## Calculated Fermi velocity and density of states near the Fermi level of crystals of three elements

This table shows the Fermi velocity and density of states near the Fermi level of 7 crystals of three elements. None of the values is measured: all were calculated in SIESTA with vdW-DF2. The crystal structures were relaxed beforehand with PBEsol, a different method from the one used for these values.

| crystal | mean Fermi velocity (×10⁵ m/s) | DOS within 0.2 eV of the Fermi level (states/eV per atom) |
|---|---|---|
| CoNiPd (P3m1) | 3.086 | 1.165 |
| ZrVN2 (R-3m) | 4.027 | 0.519 |
| TiAgPt2 (P-6m2) | 4.789 | 0.721 |
| Hg2SeS (P4/mmm) | 5.197 | 0.398 |
| NiPtSi2 (P4mm) | 5.697 | 0.253 |
| ZrTiN2 (R-3m) | 6.421 | 0.408 |
| ZrHfN2 (R-3m) | 8.503 | 0.316 |

Among the crystals in the table, CoNiPd has the highest density of states near the Fermi level (1.165 states/eV per atom), and NiPtSi2 has the lowest density of states near the Fermi level (0.253 states/eV per atom). The density of states near the Fermi level and the Fermi velocity tend to move in opposite directions: where the density of states near the Fermi level is higher, the Fermi velocity is mostly lower. TiAgPt2 and ZrVN2 are one example that goes against this tendency. TiAgPt2 has the higher density of states near the Fermi level (0.721 states/eV per atom against 0.519 states/eV per atom), but its Fermi velocity is higher: 4.789 ×10⁵ m/s against 4.027 ×10⁵ m/s.